The entries in the table are the density, minimum optical phonon frequency and maximum zone-centre phonon frequency without LO shift of 15 crystals of two elements, computed with PET-OMat-S in UPET 0.3.1.

```
crystal	structure	density (g/cm³)	min. optical phonon at Γ (cm⁻¹)	max. phonon at Γ, no LO shift (cm⁻¹)
Ir9Mo	P-6m2	20.69	31.1	235
Cu3Pt7	C2	17.61	51.3	196
AgW3	P2/m	16.67	42.4	201
AlAu5	P-62m	16.02	47.1	172
Ag2Mo5	Fmmm	10.15	-39.9	244
InNi4	P-6m2	8.85	42.1	275
Zr3Hf	Pmmm	8.15	66.7	168
In3Fe	P4_2/mnm	7.83	43.7	251
AlIn	Fd-3m	5.20	89.4	133
BaSi	Cmcm	4.30	72.5	334
ZnAl4	R-3m	3.55	68.5	302
Si3Ge2	C2/m	3.53	87.1	489
SrSi	Cmcm	3.45	105.0	352
Al2N	I4_1/amd	3.29	242.4	692
ScAl3	Cu3Au type	3.02	227.3	329
```

Of the crystals listed, Al2N has the highest minimum optical phonon frequency, 242.4 cm⁻¹, and Ag2Mo5 the lowest, -39.9 cm⁻¹. Crystals with a higher density tend to have a lower minimum optical phonon frequency, although the trend is not without exceptions. An exception is found in Cu3Pt7 and InNi4, where the crystal with the higher density, Cu3Pt7 (17.61 g/cm³ against 8.85 g/cm³), has the higher minimum optical phonon frequency, 51.3 cm⁻¹ against 42.1 cm⁻¹. Among the entries, 5 crystals contain aluminium. Their minimum optical phonon frequency averages 134.9 cm⁻¹, while the others average 50.2 cm⁻¹.

A negative entry in this table should not be read as a frequency below zero. By convention it marks an imaginary frequency, and an imaginary frequency tells us that the structure is not stable in this form.